The table below lists the mean nearest-neighbour distance and surface energy of 20 films that contain bismuth, all calculated with MACE-MPA-0 in MACE 0.3.16.

| crystal | crystal structure | film | mean nearest-neighbour distance (Å) | surface energy (J/m²) |
|---|---|---|---|---|
| BiS2(001) | C2/m | 4.4 Å | 2.42 | 0.102 |
| VBiN2F2(010) | Cmmm | 11.3 Å | 1.99 | 0.114 |
| ZnBi(010) | Pbca | 4.1 Å | 2.72 | 0.223 |
| NaBi(110) | P4/mmm | 9.6 Å | 3.30 | 0.242 |
| Na6BiSb(11-20) | P-6m2 | 13.6 Å | 3.11 | 0.315 |
| AlGa2Bi3(100) | I-4m2 | 9.0 Å | 2.76 | 0.316 |
| TlBiSe2(11-20) | R-3m | 10.8 Å | 2.96 | 0.331 |
| Bi2SeO2(101) | I4/mmm | 7.4 Å | 2.35 | 0.353 |
| Ga3BiAs2(100) | I-4m2 | 8.5 Å | 2.53 | 0.411 |
| LuBi(001) | rock salt | 6.2 Å | 3.11 | 0.418 |
| Ba2BiSb2(001) | Immm | 10.0 Å | 3.36 | 0.520 |
| In2Ni3Bi2(001) | C2/m | 10.2 Å | 2.60 | 0.548 |
| ZnInNiBi(11-20) | P3m1 | 4.3 Å | 2.55 | 0.558 |
| MnBi(11-20) | NiAs type | 4.3 Å | 2.80 | 0.631 |
| TaSi2BiO8(100) | I-4m2 | 3.4 Å | 1.73 | 0.688 |
| NiBi(11-20) | NiAs type | 8.2 Å | 2.63 | 0.796 |
| RuBiO3(11-20) | R3c | 5.8 Å | 2.02 | 0.815 |
| MgTiNi2Bi2(11-20) | R3m | 8.6 Å | 2.53 | 0.817 |
| Ni3Sn3Bi(010) | Cm | 6.1 Å | 2.60 | 0.875 |
| LuPtBi(110) | half-Heusler | 7.1 Å | 2.80 | 0.923 |

Of all the crystals listed, Ba2BiSb2(001) has the largest mean nearest-neighbour distance and TaSi2BiO8(100) the smallest mean nearest-neighbour distance: 3.36 Å and 1.73 Å, respectively. In this set, knowing the surface energy doesn't tell you much about the mean nearest-neighbour distance.